## Results for films with (111) faces: work function, mean nearest-neighbour distance and surface energy

Listed below are 16 films with (111) faces together with their work function, mean nearest-neighbour distance and surface energy, as obtained from calculations with PBE in the unnamed code.

```json
[
  {"crystal": "YPb3(111)", "crystal structure": "Cu3Au type", "film": "11.3 Å", "work function (eV)": 3.7, "mean nearest-neighbour distance (Å)": 3.2724, "surface energy (J/m²)": 0.40},
  {"crystal": "In(111)", "crystal structure": "bcc", "film": "7.7 Å", "work function (eV)": 3.8, "mean nearest-neighbour distance (Å)": 3.1699, "surface energy (J/m²)": 0.31},
  {"crystal": "InAg3(111)", "crystal structure": "Cu3Au type", "film": "4.9 Å", "work function (eV)": 4.2, "mean nearest-neighbour distance (Å)": 2.9908, "surface energy (J/m²)": 0.55},
  {"crystal": "LaPd3(111)", "crystal structure": "Cu3Au type", "film": "12.2 Å", "work function (eV)": 3.6, "mean nearest-neighbour distance (Å)": 2.9269, "surface energy (J/m²)": 1.08},
  {"crystal": "Ti3Au(111)", "crystal structure": "Cu3Au type", "film": "13.9 Å", "work function (eV)": 4.2, "mean nearest-neighbour distance (Å)": 2.8570, "surface energy (J/m²)": 1.79},
  {"crystal": "LiAl3(111)", "crystal structure": "Cu3Au type", "film": "16.3 Å", "work function (eV)": 3.9, "mean nearest-neighbour distance (Å)": 2.8127, "surface energy (J/m²)": 0.81},
  {"crystal": "Pd(111)", "crystal structure": "fcc", "film": "6.8 Å", "work function (eV)": 5.2, "mean nearest-neighbour distance (Å)": 2.7881, "surface energy (J/m²)": 1.35},
  {"crystal": "Ta(111)", "crystal structure": "bcc", "film": "16.3 Å", "work function (eV)": 3.9, "mean nearest-neighbour distance (Å)": 2.7821, "surface energy (J/m²)": 2.74},
  {"crystal": "VPt3(111)", "crystal structure": "Cu3Au type", "film": "13.6 Å", "work function (eV)": 5.2, "mean nearest-neighbour distance (Å)": 2.6858, "surface energy (J/m²)": 1.70},
  {"crystal": "Cs2MoCl6(111)", "crystal structure": "Fm-3m", "film": "12.2 Å", "work function (eV)": 5.0, "mean nearest-neighbour distance (Å)": 2.6850, "surface energy (J/m²)": 0.06},
  {"crystal": "W(111)", "crystal structure": "bcc", "film": "13.8 Å", "work function (eV)": 4.2, "mean nearest-neighbour distance (Å)": 2.6526, "surface energy (J/m²)": 3.55},
  {"crystal": "Tl2WCl6(111)", "crystal structure": "Fm-3m", "film": "11.6 Å", "work function (eV)": 4.5, "mean nearest-neighbour distance (Å)": 2.5864, "surface energy (J/m²)": 0.04},
  {"crystal": "Cu3Pt(111)", "crystal structure": "Cu3Au type", "film": "4.3 Å", "work function (eV)": 5.1, "mean nearest-neighbour distance (Å)": 2.5780, "surface energy (J/m²)": 1.43},
  {"crystal": "Fe3Ge(111)", "crystal structure": "Cu3Au type", "film": "4.2 Å", "work function (eV)": 4.7, "mean nearest-neighbour distance (Å)": 2.4705, "surface energy (J/m²)": 1.56},
  {"crystal": "Co(111)", "crystal structure": "fcc", "film": "12.2 Å", "work function (eV)": 5.0, "mean nearest-neighbour distance (Å)": 2.4442, "surface energy (J/m²)": 2.09},
  {"crystal": "CoSi2(111)", "crystal structure": "fluorite", "film": "15.5 Å", "work function (eV)": 5.1, "mean nearest-neighbour distance (Å)": 2.3072, "surface energy (J/m²)": 1.43}
]
```

Ordering the crystals by mean nearest-neighbour distance shows that the work function mostly runs the other way. Those with a larger mean nearest-neighbour distance usually have a smaller work function. Against this tendency, Pd(111) has a larger mean nearest-neighbour distance than Fe3Ge(111) (2.7881 Å and 2.4705 Å) but a larger work function (5.2 eV and 4.7 eV). The crystals LiAl3(111) and Pd(111) have nearly the same mean nearest-neighbour distance (2.8127 Å and 2.7881 Å) but clearly different values of work function (3.9 eV and 5.2 eV).